The following values of elastic constant C11 and effective electron mass were obtained by calculation for 14 crystals of three elements. All calculations used PBEsol as implemented in VASP 6.6.1.

\begin{tabular}{lrrr}
\hline
crystal & structure & C11 (GPa) & electron mass (mₑ) \\
\hline
Ge3Sn3N8 & R-3m & 385.31 & 0.128 \\
Si3PbC4 & P3m1 & 373.35 & 0.341 \\
TaFeSb & half-Heusler & 356.95 & 0.336 \\
Lu2Hf2O7 & Fd-3m & 346.45 & 0.521 \\
GaBiO3 & cubic perovskite & 315.29 & 0.194 \\
HfRhBi & half-Heusler & 217.54 & 0.122 \\
Ca2ZnO3 & P-3m1 & 208.70 & 0.374 \\
Ca2FeH6 & Fm-3m & 139.26 & 0.974 \\
MgGeS3 & R-3 & 136.09 & 0.473 \\
Zn3Se2S & I-4m2 & 117.69 & 0.115 \\
MgPb2S3 & P-3m1 & 99.97 & 0.269 \\
CsHgF3 & cubic perovskite & 97.57 & 0.315 \\
CsZnCl3 & cubic perovskite & 65.72 & 0.209 \\
K2SiF6 & Fm-3m & 36.17 & 0.563 \\
\hline
\end{tabular}

In this table the elastic constant C11 and the effective electron mass show no clear relation. Of all entries, Ge3Sn3N8 has the highest elastic constant C11 (385.31 GPa) and K2SiF6 the lowest (36.17 GPa).